# Crystals that contain lithium: formation energy, longitudinal speed of sound and band gap

The values in the following table are the formation energy, longitudinal speed of sound and band gap of 12 crystals that contain lithium. I obtained them from LDA calculations carried out in VASP.

| crystal | structure | formation energy (eV/atom) | longitudinal speed of sound (km/s) | band gap (eV) |
|---|---|---|---|---|
| LiAuSn2 | P-3m1 | -0.34 | 2.802 | 0.0 |
| LiInTeO | Pmm2 | -1.07 | 3.240 | 0.0 |
| Na5Li3Te4 | P-43m | -0.94 | 3.524 | 2.4 |
| LiBiF4 | R-3m | -2.67 | 3.689 | 4.2 |
| BaLiTeF | P4/nmm | -2.47 | 3.779 | 2.5 |
| CaLi2 | cubic Laves | -0.01 | 4.939 | 0.0 |
| LiCdN | half-Heusler | -0.17 | 4.982 | 0.0 |
| LiIr2Si | Heusler | -0.73 | 5.552 | 0.0 |
| LiCoIrSi | F-43m | -0.63 | 5.977 | 0.0 |
| Li2TaNbN4 | C2/m | -1.31 | 6.469 | 0.9 |
| LiZnN | half-Heusler | -0.53 | 7.280 | 1.0 |
| Li2ZrMoO6 | R-3 | -2.82 | 7.347 | 2.1 |

Knowing the formation energy of a crystal in this table tells little about its longitudinal speed of sound. I compared the 3 crystals that contain tellurium with the remainder. Their mean longitudinal speed of sound is 3.514 km/s, that of the others 5.449 km/s. Of the crystals listed, Li2ZrMoO6 has the highest longitudinal speed of sound, 7.347 km/s, and LiAuSn2 the lowest, 2.802 km/s.

The band gaps from LDA tend to be smaller than measured band gaps.